Crystals that contain manganese: net spin moment per atom and degree of spin polarisation near the Fermi level

The table lists net spin moment per atom and degree of spin polarisation near the Fermi level for 9 crystals that contain manganese, calculated with r2SCAN in VASP 6.6.1. All crystal structures had first been relaxed with PBEsol. Unlike the other columns, mean atomic mass is taken from the formula rather than calculated.

| crystal | mean atomic mass (u) | net moment per atom (μB) | degree of spin polarisation (%) |
|---|---|---|---|
| VMnAl2B2 (Amm2) | 30.24 | 0.22 | 20 |
| MnAl5Co2NiPt (Pm) | 56.15 | 0.32 | 2 |
| MnMoB2 (I-4m2) | 43.13 | 0.48 | 21 |
| MnPt7 (Cmmm) | 177.56 | 0.64 | 13 |
| YMnGa (P4/nmm) | 71.19 | 0.98 | 1 |
| MnAs (Pnma) | 64.93 | 1.10 | 9 |
| Mn2Ni5Pt (Pmmm) | 74.80 | 1.36 | 14 |
| Mn3Fe3Si2 (P-6m2) | 48.56 | 1.56 | 14 |
| MnFe5 (P-3m1) | 55.69 | 2.02 | 16 |

A higher mean atomic mass tends to go with a lower degree of spin polarisation near the Fermi level. Against this tendency, the mean atomic mass of Mn2Ni5Pt exceeds that of MnAl5Co2NiPt (74.80 u against 56.15 u), while its degree of spin polarisation near the Fermi level is higher: 14 % against 2 %.

The mean atomic mass of MnAl5Co2NiPt (56.15 u) is close to that of MnFe5 (55.69 u). Their degrees of spin polarisation near the Fermi level, 2 % and 16 %, are not. The degree of spin polarisation near the Fermi level is highest for MnMoB2, at 21 %, and lowest for YMnGa, at 1 %.